# Crystals that contain palladium: density and mean nearest-neighbour distance

Table lists 16 crystals that contain palladium with density and mean nearest-neighbour distance, calculated with vdW-DF-cx in SIESTA. Not all of these crystals are necessarily makeable. This type of calculation does not decide that, and some exist only on paper.

```
crystal                density (g/cm³)  mean nearest-neighbour distance (Å)
Ag6AuPd (P4/mmm)                11.784                                2.850
PdTe2 (Pbca)                     8.136                                2.748
AgAuPd2 (Heusler)               13.489                                2.746
CuAgPdSn (Pm)                   10.095                                2.743
LiAuPd2 (Heusler)               11.482                                2.695
TiPd4Te6Se4 (P3m1)               7.423                                2.655
Fe3Pd (Cu3Au type)               9.170                                2.598
Cu3Pd (Cu3Au type)              10.031                                2.591
ScPdP (half-Heusler)             5.726                                2.580
PdSe2 (Pbca)                     7.231                                2.541
NiPdGe2 (P2_1/m)                 8.627                                2.413
NiPdSi (half-Heusler)            7.462                                2.408
Na2AgPdF6 (Fm-3m)                4.003                                2.263
Ba2PdO3 (Immm)                   6.859                                2.255
Ba3CaPd2O6 (C2)                  6.447                                2.208
PdRuO2 (R-3m)                    8.799                                2.028
```

Of all entries, AgAuPd2 has the highest density and Na2AgPdF6 the lowest (13.489 g/cm³ and 4.003 g/cm³). Crystals with a larger mean nearest-neighbour distance mostly have a higher density as well. Counterexample: mean nearest-neighbour distance of ScPdP is larger than that of PdRuO2 (2.580 Å, 2.028 Å), yet the density of ScPdP is lower (5.726 g/cm³, 8.799 g/cm³). Another exception: the mean nearest-neighbour distance of PdTe2 is larger than that of Cu3Pd (2.748 Å vs. 2.591 Å), yet the density of PdTe2 is lower (8.136 g/cm³ vs. 10.031 g/cm³). The 3 crystals that contain gold average 12.252 g/cm³ in density. The others average 7.693 g/cm³.